**Crystals of space group P-4m2 that contain oxygen: calculated band gaps**

Calculated values of the band gaps are reported for 10 crystals of space group P-4m2 that contain oxygen. Quantum ESPRESSO was used throughout, with LDA as the method. Prior to these calculations, all structures were relaxed at the PBE level. The mean atomic mass is included for reference and is derived from the chemical formula rather than from the calculations.

```
crystal,mean atomic mass (u),band gap (eV)
Hf3SnO8,65,2.3
ZrHf3O8,63,4.3
Hf3TiO8,59,2.2
HfNbO4,56,0.0
ZrHf2GeO8,54,1.0
ZnCdO2,52,0.0
Zr2HfMoO8,49,0.0
Zr2HfSiO8,43,1.6
ZrNbO4,41,0.0
ZnCuO2,40,0.0
```

A higher mean atomic mass is generally accompanied by a larger band gap, although the trend is not strict. This tendency does not hold for HfNbO4 and Zr2HfSiO8. Although HfNbO4 has the higher mean atomic mass of the two (56 u against 43 u), its band gap, 0.0 eV, is smaller than that of Zr2HfSiO8, 1.6 eV. The mean band gap amounts to 1.6 eV for the 7 crystals that contain hafnium and to 0.0 eV for the others.